### Table of gap between filled and empty levels and maximum atomic spin moment for point defects in crystals that contain chlorine

The table below gives the gap between filled and empty levels and maximum atomic spin moment of 8 point defects in crystals that contain chlorine, calculated with PBEsol in Quantum ESPRESSO.

| crystal | crystal structure | defect | gap between filled and empty levels (eV) | max. spin moment of an atom (μB) |
|---|---|---|---|---|
| NaCl | rock salt | S-doped, cell of 54 atoms | 0.000 | 0.64 |
| Rb2PtCl6 | Fm-3m | Rb vacancy, cell of 35 atoms | 0.000 | 0.09 |
| NaCoCl3 | Cmcm | Pb-doped, cell of 30 atoms | 0.000 | 2.38 |
| CaCl2 | Pnnm | 6.25% S | 0.802 | 0.66 |
| Cs2MnCl4 | I4/mmm | Cu-doped, cell of 28 atoms | 0.000 | 4.22 |
| CrH12IN4Cl2 | C2/m | Br-doped, cell of 40 atoms | 2.096 | 2.46 |
| K2BrCl | R-3m | Br vacancy, cell of 27 atoms | 0.103 | 0.02 |
| La2Br3Cl3 | Pm | 8.33% Se | 0.428 | 0.56 |

Within this set of crystals, the gap between filled and empty levels cannot be read off from the maximum atomic spin moment.